**Films that contain niobium compared by density of states near the Fermi level, work function, surface energy and mean nearest-neighbour distance**

Here are 11 films that contain niobium with their density of states near the Fermi level, work function, surface energy and mean nearest-neighbour distance. The values come from r2SCAN calculations run in the unnamed plane-wave code.

| crystal | crystal structure | film | DOS within 0.2 eV of the Fermi level (states/eV per atom) | work function (eV) | surface energy (J/m²) | mean nearest-neighbour distance (Å) |
|---|---|---|---|---|---|---|
| Ta2NbO6(10-10) | P-3m1 | 12.6 Å | 0.274 | 4.13 | 0.47 | 1.9685 |
| ZrTiNbN3(010) | Imm2 | 8.8 Å | 0.372 | 2.53 | 1.49 | 2.1418 |
| HfTaNbC3(110) | I4mm | 6.7 Å | 0.217 | 3.29 | 1.60 | 2.1801 |
| NbSi2(11-20) | P6_422 | 4.0 Å | 0.549 | 4.35 | 2.10 | 2.5192 |
| NbPt8(001) | I4/mmm | 3.9 Å | 0.931 | 5.59 | 2.23 | 2.6317 |
| TaNb4Ru5(100) | C2/m | 13.2 Å | 0.633 | 3.95 | 2.48 | 2.5974 |
| TaNbRu2(110) | P4/mmm | 6.4 Å | 0.729 | 4.64 | 2.56 | 2.6514 |
| TaNbAsP(100) | Imm2 | 5.1 Å | 0.719 | 4.71 | 2.57 | 2.4844 |
| Nb2AsP(010) | Imm2 | 11.9 Å | 0.477 | 4.58 | 2.64 | 2.5301 |
| Nb5W2(100) | I4/mmm | 6.4 Å | 1.094 | 3.74 | 3.09 | 2.6638 |
| TiNbB2(010) | Amm2 | 9.8 Å | 0.585 | 3.90 | 3.69 | 2.0599 |

As a rule, a higher density of states near the Fermi level goes along with a larger mean nearest-neighbour distance in this table, though it doesn't hold for every pair. TaNbAsP(100) doesn't fit that tendency. Its density of states near the Fermi level is higher than that of Nb2AsP(010) (0.719 states/eV per atom against 0.477 states/eV per atom), yet its mean nearest-neighbour distance is smaller (2.4844 Å against 2.5301 Å). The largest mean nearest-neighbour distance here belongs to Nb5W2(100), at 2.6638 Å. The smallest mean nearest-neighbour distance belongs to Ta2NbO6(10-10), at 1.9685 Å.